For 17 crystals of three elements, we calculated the longitudinal speed of sound and elastic constant C12. The calculations used PET-MAD-S 1.6 and were carried out in UPET.

```
crystal         structure  longitudinal speed of sound (km/s)  C12 (GPa)
TlHgCl3  cubic perovskite                                2.98         24
LiInSe2              P3m1                                3.31         29
LuIn2Ge            P4/mmm                                3.44         53
NaAgAs           P6_3/mmc                                3.77         39
In4SbP3             P-43m                                4.32         47
In5AsP4               R3m                                4.54         44
AlCuRu       half-Heusler                                4.76        150
Al2CuAg              P3m1                                4.92         71
Cu3AsS4             I-42m                                5.23         66
VRuGe               P-6m2                                5.38        261
Zr2RuB           P6_3/mmc                                5.48         94
TaNbN                P31m                                5.50        142
HfMoN2              P-3m1                                6.41        116
MgSnN2               P3m1                                6.48         92
TiV2H4             I4_1/a                                6.49        111
HfVN2               P-6m2                                7.01        162
V2PC               P4/mmm                                8.26        220
```

Of all the crystals here, VRuGe has the highest elastic constant C12, at 261 GPa. TlHgCl3 has the lowest, at 24 GPa. In most cases, the crystals with the higher longitudinal speed of sound also show the higher elastic constant C12. The tendency does not hold for MgSnN2 and AlCuRu. Of the two, MgSnN2 has the higher longitudinal speed of sound, at 6.48 km/s compared with 4.76 km/s. But its elastic constant C12 of 92 GPa is lower than the 150 GPa of AlCuRu. The 4 crystals that contain vanadium have a mean elastic constant C12 of 188 GPa. The others average 74 GPa.